Calculations with revTPSS in VASP 6.6.1 gave the mean nearest-neighbour distance, band gap and effective electron mass of the 15 crystals that contain sulfur listed here.

```
crystal,mean nearest-neighbour distance (Å),band gap (eV),electron mass (mₑ)
Yb4S3O (Pm-3m),2.72,2.1,0.349
La2CdS4 (spinel),2.70,1.2,0.249
CdS (zinc blende),2.56,1.2,0.129
Mg3SO2 (P-3m1),2.25,0.5,0.274
KLuS2 (R-3m),2.75,2.1,0.456
Y2CdS4 (spinel),2.62,1.2,0.235
Zn2Hg2PbS5 (Imm2),2.45,1.1,0.438
MgZn2Hg2S5 (Imm2),2.40,1.1,0.143
Cd2SeS (P-4m2),2.59,0.9,0.097
Zn2CdHg2S5 (Imm2),2.42,0.7,0.096
GePbTeS (R3m),2.86,0.5,0.153
Yb4SO3 (Pm-3m),2.50,2.6,0.393
Na3TaS4 (I-43m),2.53,2.3,1.241
Cd3TeSeS (Imm2),2.65,0.7,0.080
LuAgS2 (R-3m),2.66,1.8,0.516
```

The crystals with the larger effective electron mass generally also had the larger band gap. Not every crystal followed this tendency. Mg3SO2, with an effective electron mass of 0.274 mₑ, had a larger effective electron mass than CdS (0.129 mₑ), yet its band gap of 0.5 eV was smaller than the 1.2 eV of CdS. The tendency did not hold for GePbTeS and Cd2SeS either. Of the two, GePbTeS had the larger effective electron mass (0.153 mₑ, against 0.097 mₑ for Cd2SeS), and yet the band gap of GePbTeS, 0.5 eV, was smaller than the 0.9 eV of Cd2SeS.